Crystals of space group Cmmm: mean nearest-neighbour distance, density and density of states near the Fermi level

Listed are 9 crystals of space group Cmmm together with their mean nearest-neighbour distance, density and density of states near the Fermi level. The values were calculated in VASP with rSCAN.

| crystal | mean nearest-neighbour distance (Å) | density (g/cm³) | DOS within 0.2 eV of the Fermi level (states/eV per atom) |
|---|---|---|---|
| HfSnS4 | 2.50 | 5.2 | 0.035 |
| HfSnSe4 | 2.64 | 6.4 | 0.130 |
| AlAu | 2.64 | 11.0 | 0.197 |
| In3Ni2Pd | 2.66 | 8.7 | 0.475 |
| ZrTi2Si2Ge | 2.61 | 5.4 | 0.501 |
| TiSi | 2.63 | 4.4 | 0.538 |
| TaMo | 2.74 | 13.8 | 0.684 |
| TiMo | 2.65 | 7.6 | 1.107 |
| TiTa | 2.82 | 10.9 | 1.691 |

The highest density of states near the Fermi level in the table belongs to TiTa (1.691 states/eV per atom), the lowest to HfSnS4 (0.035 states/eV per atom). For most pairs of crystals in the table, the one with the larger mean nearest-neighbour distance also has the higher density of states near the Fermi level. One departure from this pattern concerns HfSnSe4 and ZrTi2Si2Ge. The mean nearest-neighbour distance of HfSnSe4 is larger (2.64 Å against 2.61 Å), while its density of states near the Fermi level is lower (0.130 states/eV per atom against 0.501 states/eV per atom). Of the crystals listed, 4 contain titanium. Their density of states near the Fermi level averages 0.959 states/eV per atom, while the remaining crystals average 0.304 states/eV per atom. The mean nearest-neighbour distance hardly distinguishes AlAu (2.64 Å) from TiMo (2.65 Å), whereas the density of states near the Fermi level does, being 0.197 states/eV per atom for the former and 1.107 states/eV per atom for the latter.